For 15 sheets that contain sulfur I calculated the energy above the bulk and mean nearest-neighbour distance with r2SCAN+D3(BJ) in the unnamed code. The results are in the table that follows.

| crystal | form | energy above the bulk (J/m²) | mean nearest-neighbour distance (Å) |
|---|---|---|---|
| TaWMoS6 | 2 layers | 0.499 | 2.409 |
| V2Pd3S8 | 3 layers | 0.487 | 2.176 |
| TaS2 | 3 layers | 0.482 | 2.465 |
| ReMoSeS3 | single layer | 0.480 | 2.401 |
| TiS3 | 3 layers | 0.422 | 2.243 |
| BiSbS2I2 | 2 layers | 0.389 | 2.743 |
| ZrHf2Nb2S10 | single layer | 0.387 | 2.506 |
| Hf2TiSe4S2 | 2 layers | 0.377 | 2.554 |
| Hf3SeS5 | 2 layers | 0.336 | 2.548 |
| TiS5 | single layer | 0.327 | 2.251 |
| SiS2 | single layer | 0.324 | 2.303 |
| Sn4Se7S | single layer | 0.302 | 2.674 |
| GaS | 3 layers | 0.273 | 2.326 |
| SiS | single layer | 0.255 | 2.150 |
| In4TeSeS2 | single layer | 0.231 | 2.583 |

Comparing energy above the bulk with mean nearest-neighbour distance across these crystals gives no recognisable trend. TaWMoS6 has the highest energy above the bulk in the table, at 0.499 J/m², and In4TeSeS2 the lowest energy above the bulk, at 0.231 J/m².